This table covers density and lattice parameter a for 8 crystals of the CsCl type. The numbers come from calculations. They were run in VASP with LDA. One column is not computed: the mean atomic mass. It is taken from the formula.

```
crystal  mean atomic mass (u)  density (g/cm³)  a (Å)
YHg                       145             10.1  3.629
LuCd                      144             10.5  3.566
CaHg                      120              8.2  3.658
SnS                        75              6.1  3.458
RuSi                       65              8.8  2.896
ScCu                       54              5.7  3.169
AlNi                       43              6.3  2.835
LiV                        29              4.0  2.890
```

Among these crystals, CaHg has the largest lattice parameter a. AlNi has the smallest one. Compare the lattice parameter a with the mean atomic mass. Crystals with a larger lattice parameter a mostly have a higher mean atomic mass too. This is a tendency, not a rule. CaHg and YHg break this trend. CaHg has the larger lattice parameter a of the two, 3.658 Å against 3.629 Å. Yet its mean atomic mass is lower: 120 u against 145 u. Volumes from LDA tend to be a little too small. Densities are then a little too high.